Computed elastic constant C13 and elastic constant C44 for crystals that contain magnesium

The table below holds the elastic constant C13 and elastic constant C44 of 12 crystals that contain magnesium. All values were calculated with PBEsol in GPAW.

```
crystal     structure  C13 (GPa)  C44 (GPa)
MgSnAs2         I-42d      42.25         31
MgSiAs2         I-42d      53.42         41
Mg2SeS           P3m1      37.07         14
MgGeAs2         I-42d      48.34         36
Mg4SiGe        P4/mmm      25.07         43
MgAs2O6       P-42_1m     117.11         86
MgZnAsI          P3m1      10.74          6
MgZnSe2         P-6m2      35.54         24
MgZnTe2         P-4m2      35.74         20
MgHgS2           P3m1      42.76         14
KMgAs          P4/nmm      16.66         14
MgTiNi2Bi2        R3m      61.22         55
```

As a tendency, crystals whose elastic constant C13 is higher also have a higher elastic constant C44. A counterexample is MgHgS2, whose elastic constant C13 of 42.76 GPa is higher than the 25.07 GPa of Mg4SiGe, while its elastic constant C44, 14 GPa, is lower than the 43 GPa found for Mg4SiGe. In the table, the highest elastic constant C44 belongs to MgAs2O6 (86 GPa) and the lowest elastic constant C44 to MgZnAsI (6 GPa).